# Computed mean nearest-neighbour distance, density, effective electron mass and effective hole mass for a set of crystals of space group R3

The following table collects mean nearest-neighbour distance, density, effective electron mass and effective hole mass for 10 crystals of space group R3. These are calculated values, obtained with r2SCAN+rVV10 using the unnamed code.

```
crystal    mean nearest-neighbour distance (Å)  density (g/cm³)  electron mass (mₑ)  hole mass (mₑ)
Cr2SiGeS6                                 2.24            3.436               1.444            2.46
MgZnGe2O6                                 1.89            5.661               0.302            2.20
AlGa5N6                                   1.92            5.708               0.211            0.50
Li2NbBiO6                                 2.01            5.886               0.683            2.06
ScAl2BiO6                                 1.95            6.503               0.605            1.51
Zn2GeSnO6                                 1.94            6.606               0.237            2.20
AlGaIn2O6                                 1.95            6.680               0.262            1.68
TiZn2PbO6                                 1.96            7.197               0.443            2.43
Mo3Te5Se                                  2.58            7.324               2.038            0.66
AlGaBi2O6                                 1.98            8.850               0.452            1.86
```

There is a tendency in the table for the effective electron mass to be larger where the mean nearest-neighbour distance is larger. An exception is Zn2GeSnO6. Its mean nearest-neighbour distance (1.94 Å) is larger than that of MgZnGe2O6 (1.89 Å), while its effective electron mass (0.237 mₑ) is smaller than that of MgZnGe2O6 (0.302 mₑ). The mean nearest-neighbour distance of Mo3Te5Se, 2.58 Å, is the largest in the table, while that of MgZnGe2O6, 1.89 Å, is the smallest.